Calculated mean nearest-neighbour distance, surface energy and work function of films with (10-10) faces

For 7 films with (10-10) faces, the mean nearest-neighbour distance, surface energy and work function were calculated with LDA in the unnamed plane-wave code. The values are given below.

```
crystal,crystal structure,film,mean nearest-neighbour distance (Å),surface energy (J/m²),work function (eV)
TiFe2(10-10),P6_3/mmc,4.0 Å,2.37,3.285,4.338
NbMnGe(10-10),P-62m,11.0 Å,2.45,2.842,4.366
WMo2(10-10),CdI2 type,3.8 Å,2.42,3.436,4.383
TaN(10-10),P-62m,7.4 Å,2.06,3.166,4.553
TaGeC2(10-10),P6_3mc,11.3 Å,1.97,1.924,4.994
CoRe3(10-10),P6_3/mmc,13.8 Å,2.59,3.774,5.035
WN(10-10),wurtzite,5.0 Å,1.89,1.599,5.215
```

Of all entries, the mean nearest-neighbour distance is largest for CoRe3(10-10), at 2.59 Å, and smallest for WN(10-10), at 1.89 Å. A tendency is seen for the surface energy to be higher in crystals whose mean nearest-neighbour distance is larger. An exception is NbMnGe(10-10): its mean nearest-neighbour distance is larger than that of TiFe2(10-10) (2.45 Å against 2.37 Å), yet its surface energy is lower (2.842 J/m² against 3.285 J/m²).